# Sheets that contain bromine: electron affinity and energy above the bulk

In this experiment 8 sheets that contain bromine were calculated with LDA in CP2K 2026.2, and their electron affinity and energy above the bulk are set out below.

| crystal | form | electron affinity (eV) | energy above the bulk (J/m²) |
|---|---|---|---|
| CdBr2 | 3 layers | 4.6 | 0.13 |
| ZnCdBr2Cl2 | 2 layers | 4.1 | 0.13 |
| CrBr3 | 2 layers | 4.9 | 0.15 |
| In2PBr | single layer | 5.6 | 0.15 |
| CrGaS2Br2 | single layer | 5.6 | 0.16 |
| CrSBr | single layer | 5.5 | 0.16 |
| ZrBrN | 3 layers | 5.0 | 0.15 |
| CrBrO | 2 layers | 4.9 | 0.16 |

Sorting the table by electron affinity shows the energy above the bulk increasing for the most part. The tendency fails for In2PBr relative to CrBrO: the electron affinity is larger for In2PBr (5.6 eV, as against 4.9 eV), whereas the energy above the bulk is lower (0.15 J/m², as against 0.16 J/m²).